# Mean nearest-neighbour distance, band gap, density and formation energy of crystals that contain selenium

For 11 crystals that contain selenium, mean nearest-neighbour distance, band gap, density and formation energy were calculated with PBE using VASP 6.6.1. The results are listed below.

| crystal | structure | mean nearest-neighbour distance (Å) | band gap (eV) | density (g/cm³) | formation energy (eV/atom) |
|---|---|---|---|---|---|
| CrPtSe2 | P-3m1 | 2.626 | 0.000 | 9.1 | -0.1466 |
| MoTeSe | Pmn2_1 | 2.593 | 0.000 | 7.7 | -0.1987 |
| Ni2SeS | P-3m1 | 2.435 | 0.000 | 6.6 | -0.2383 |
| TaVTeSe7 | P1 | 2.630 | 0.000 | 6.5 | -0.4121 |
| Zn2Ge2Te3Se | P4/mmm | 2.787 | 0.000 | 6.3 | -0.1530 |
| MgZnCd2Te3Se | Pm | 2.674 | 0.897 | 5.0 | -0.6068 |
| Zn2Cd2SeS3 | P3m1 | 2.461 | 1.084 | 4.6 | -0.6725 |
| ZnFeSeS | Cm | 2.352 | 0.000 | 4.6 | -0.4158 |
| MgGa2Se4 | I-42m | 2.483 | 1.094 | 4.4 | -0.7744 |
| Rb4MoSe4 | P-43m | 2.909 | 0.319 | 3.6 | -0.8219 |
| SiH2Se | P4/mmm | 1.874 | 0.000 | 3.3 | 0.2382 |

The table shows a tendency for formation energy to be lower where band gap is larger. Zn2Cd2SeS3 and Rb4MoSe4 run against this tendency. Zn2Cd2SeS3 has the larger band gap, 1.084 eV against 0.319 eV, yet its formation energy is higher: -0.6725 eV/atom against -0.8219 eV/atom. SiH2Se has the highest formation energy, 0.2382 eV/atom, and Rb4MoSe4 the lowest, -0.8219 eV/atom.